For 12 crystals of four elements, the minimum direct gap and effective hole mass were computed with r2SCAN+rVV10 using VASP, and the results are given in the table. The geometries come from an earlier relaxation with PBE+D3(BJ).

```
crystal             minimum direct gap (eV)  hole mass (mₑ)
GaIn5Te2Se4 (Cm)                       0.46           0.152
GaIn3TeSe3 (P3m1)                      0.63           0.169
Ga6In2TeSe7 (P3m1)                     0.77           0.223
InB5Sb3N3 (C2)                         0.73           0.230
GaBPN (P-6m2)                          1.05           0.260
PtSnSe2S2 (C2/m)                       1.09           0.368
W2MoSe2S4 (Cm)                         1.55           0.666
W2Mo2SeS7 (Cm)                         1.43           0.669
ZrPtSe2S2 (Pm)                         0.82           0.696
ScAl2BN4 (Cm)                          2.41           0.891
Mo2TeSeS2 (Pm)                         1.19           0.967
LiNbSb2O6 (P4mm)                       1.32           1.034
```

Among these crystals, LiNbSb2O6 shows the largest effective hole mass (1.034 mₑ), while GaIn5Te2Se4 shows the smallest (0.152 mₑ). As a rule, though with some exceptions, the minimum direct gap is larger for crystals whose effective hole mass is larger. Against this tendency, the minimum direct gap of Mo2TeSeS2 is smaller than that of W2MoSe2S4, 1.19 eV as opposed to 1.55 eV, even though Mo2TeSeS2 has the larger effective hole mass of the two (0.967 mₑ as opposed to 0.666 mₑ). For the 4 crystals that contain indium, the mean effective hole mass comes to 0.194 mₑ, whereas the other crystals average 0.694 mₑ.